Below are 9 crystals of four elements. Their effective electron mass, effective hole mass and band gap come from calculations with PBEsol+D3(BJ), run in SIESTA. A different method, r2SCAN, was used to relax the structures first.

\begin{tabular}{lrrrr}
\hline
crystal & structure & electron mass (mₑ) & hole mass (mₑ) & band gap (eV) \\
\hline
Al2CuAsSe2 & I-4m2 & 0.166 & 0.35 & 0.771 \\
MgCdHgSe3 & P3m1 & 0.052 & 0.14 & 0.409 \\
KNaIn2Te4 & I422 & 0.260 & 0.54 & 0.837 \\
MgZnTeSe & Cc & 0.135 & 0.36 & 1.827 \\
MgZn3Te2Se2 & C2 & 0.114 & 0.29 & 1.525 \\
K3NaIn4Te8 & P422 & 0.254 & 0.57 & 0.887 \\
Mg3ZnTe2Se2 & C2 & 0.154 & 0.44 & 2.064 \\
KNa3In4Te8 & P422 & 0.240 & 0.52 & 0.709 \\
Al3Ga3In2N8 & Pm & 0.185 & 0.59 & 1.154 \\
\hline
\end{tabular}

The band gap is largest for Mg3ZnTe2Se2 (2.064 eV) and smallest for MgCdHgSe3 (0.409 eV). We find no clear trend connecting band gap and effective hole mass for these crystals.